## Results for films with (010) faces: work function and density of states near the Fermi level

In CP2K, we ran LDA calculations on 9 films with (010) faces. The table holds the resulting work function and density of states near the Fermi level. Before these calculations, the structures had been relaxed with another method, PBEsol.

| crystal | crystal structure | film | work function (eV) | DOS within 0.2 eV of the Fermi level (states/eV per atom) |
|---|---|---|---|---|
| Ti2VCN2(010) | Immm | 6.2 Å | 3.8 | 0.43 |
| GaInSb2(010) | Cm | 11.4 Å | 4.5 | 0.41 |
| NiAs(010) | Cmc2_1 | 5.4 Å | 4.8 | 0.50 |
| VNi2(010) | Immm | 3.5 Å | 4.8 | 2.20 |
| TiAs2(010) | Pnnm | 16.4 Å | 4.8 | 0.49 |
| B2AsN(010) | C2/m | 4.0 Å | 4.9 | 0.20 |
| GaIn2AsN2(010) | Imm2 | 5.6 Å | 4.6 | 0.20 |
| Na6ZnSn2(010) | C2/m | 8.1 Å | 3.3 | 0.40 |
| ZrTiN2(010) | C2/m | 14.0 Å | 3.2 | 0.39 |

If you sort the crystals by work function, the density of states near the Fermi level column shows no clear pattern.